Calculated elastic constant C44 and longitudinal speed of sound of crystals of space group P3m1

The table below lists the elastic constant C44 and longitudinal speed of sound of 7 crystals of space group P3m1, all calculated with SevenNet-l3i5 in SevenNet.

```json
[
  {"crystal": "Hg4SeS3", "C44 (GPa)": 11, "longitudinal speed of sound (km/s)": 3.0},
  {"crystal": "InCoAu2", "C44 (GPa)": 16, "longitudinal speed of sound (km/s)": 3.2},
  {"crystal": "Cd4Te2SeS", "C44 (GPa)": 11, "longitudinal speed of sound (km/s)": 3.2},
  {"crystal": "Zn2CdHg3S6", "C44 (GPa)": 14, "longitudinal speed of sound (km/s)": 3.6},
  {"crystal": "MgZn2Se3", "C44 (GPa)": 14, "longitudinal speed of sound (km/s)": 4.1},
  {"crystal": "Al3AsP2", "C44 (GPa)": 33, "longitudinal speed of sound (km/s)": 6.9},
  {"crystal": "YScGaN3", "C44 (GPa)": 77, "longitudinal speed of sound (km/s)": 7.1}
]
```

- Crystals that contain sulfur (3 of them) have a mean elastic constant C44 of 12 GPa, compared with 35 GPa for the others.
- There is a rough trend that the elastic constant C44 is higher where the longitudinal speed of sound is higher.
- The trend breaks for Zn2CdHg3S6 and InCoAu2. Zn2CdHg3S6 has a longitudinal speed of sound of 3.6 km/s and InCoAu2 one of 3.2 km/s, yet the elastic constant C44 is 14 GPa for Zn2CdHg3S6 and 16 GPa for InCoAu2, so lower for Zn2CdHg3S6.

Whether all of these crystals can be made is not something these calculations show, and a few of them exist only on paper.